Results for point defects in crystals that contain arsenic: substitution energy, change in volume per atom and distance to the site's neighbours

In the table below are the substitution energy, change in volume per atom and distance to the site's neighbours of 11 point defects in crystals that contain arsenic. These values were not taken from elsewhere but calculated by us with SevenNet-l3i5 in SevenNet.

| crystal | crystal structure | defect | substitution energy (eV) | change in volume (%) | mean distance to neighbours (Å) |
|---|---|---|---|---|---|
| PbAs2O6 | P-31m | Ti-doped, cell of 27 atoms | −4.53 | −1.3 | 1.978 |
| Ga2In2Sb3As | Cm | Al-doped, cell of 32 atoms | −0.06 | 0.2 | 2.678 |
| AlInSbAs | R3m | Zn-doped, cell of 28 atoms | 0.07 | −0.3 | 2.612 |
| GaAs | I-4m2 | Zn-doped, −3% biaxial strain in the (001) plane, cell of 32 atoms | 0.16 | 0.0 | 2.440 |
| Al6Sb3AsP2 | Cm | Te-doped, cell of 48 atoms | 0.18 | 1.1 | 2.779 |
| Ga3In3As2P4 | P3m1 | Sb-doped, cell of 36 atoms | 0.56 | 1.2 | 2.763 |
| InAs | zinc blende | Pd-doped, cell of 32 atoms | 0.57 | −1.9 | 2.471 |
| BaCu2AsP | I4mm | Sn-doped, cell of 25 atoms | 0.58 | 2.4 | 2.691 |
| Ga3Sb2As | P3m1 | Sn-doped, cell of 24 atoms | 0.60 | 2.8 | 2.823 |
| Ga3AlAs4 | Pm-3m | Hg-doped, cell of 32 atoms | 1.10 | 1.8 | 2.856 |
| CrNiAs | P-62m | Pb-doped, cell of 27 atoms | 1.94 | 1.9 | 2.573 |

In most cases, the crystals whose substitution energy is higher are also those whose change in volume per atom is larger. This tendency does not hold everywhere. Pd-doped InAs has a higher substitution energy than Al-doped Ga2In2Sb3As (0.57 eV against −0.06 eV), yet its change in volume per atom of −1.9 % is smaller than the 0.2 % of Al-doped Ga2In2Sb3As. Another pair that departs from the tendency is Hg-doped Ga3AlAs4 and Sn-doped BaCu2AsP. Although the substitution energy of Hg-doped Ga3AlAs4 is higher, at 1.10 eV compared with 0.58 eV, its change in volume per atom is smaller, with 1.8 % against 2.4 % for Sn-doped BaCu2AsP. Sb-doped Ga3In3As2P4 and Pd-doped InAs have almost the same substitution energy (0.56 eV and 0.57 eV), yet their change in volume per atom differs clearly, at 1.2 % and −1.9 %. The defect energies are for neutral defects, taking the pure elements as the reservoir for the atoms that are added or removed.